# Table of mean nearest-neighbour distance and minimum direct gap: crystals that contain silicon

Below are mean nearest-neighbour distance and minimum direct gap of 18 crystals that contain silicon, all computed with RPBE in SIESTA 5.4.2.

| crystal | mean nearest-neighbour distance (Å) | minimum direct gap (eV) |
|---|---|---|
| SiGe (C2/c) | 2.424 | 0.914 |
| SiSn3C4 (P-43m) | 2.055 | 1.735 |
| Si2GeO6 (C2) | 1.664 | 4.422 |
| MgSiN2 (P3m1) | 1.808 | 1.263 |
| SiO2 (P6_3/mmc) | 1.630 | 5.893 |
| Si3N4 (Fd-3m) | 1.827 | 3.309 |
| Cu4SiCO6 (C2) | 1.626 | 1.458 |
| Si3Sn (Imm2) | 2.452 | 0.228 |
| SiO2 (fluorite) | 2.003 | 1.936 |
| SiC (P6_3mc) | 1.906 | 3.393 |
| ZrSi2O6 (C222) | 1.680 | 5.259 |
| ZrSiO4 (I4_1/amd) | 1.736 | 4.581 |
| HfSi3O8 (Cmmm) | 1.837 | 3.239 |
| ZrSi3C4 (R3m) | 1.946 | 1.104 |
| SiO2 (P6_222) | 1.636 | 5.769 |
| Si3N4 (P6_3/m) | 1.754 | 4.338 |
| HfSi3C4 (R3m) | 1.943 | 1.433 |
| Mg2TiSiO6 (R3) | 1.890 | 3.357 |

- Of all entries, SiO2 (P6_3/mmc) has the largest minimum direct gap (5.893 eV) and Si3Sn the smallest (0.228 eV).
- A larger minimum direct gap tends to go with a smaller mean nearest-neighbour distance.
- Against this tendency, the minimum direct gap of SiC exceeds that of Cu4SiCO6 (3.393 eV against 1.458 eV), while its mean nearest-neighbour distance is larger: 1.906 Å against 1.626 Å.
- SiO2 (fluorite) and MgSiN2 are another exception. SiO2 (fluorite) has the larger minimum direct gap (1.936 eV against 1.263 eV), yet its mean nearest-neighbour distance is larger than that of MgSiN2 (2.003 Å against 1.808 Å).
- Averaged over the 9 crystals that contain oxygen, the minimum direct gap is 3.990 eV. Over the remaining crystals it is 1.969 eV.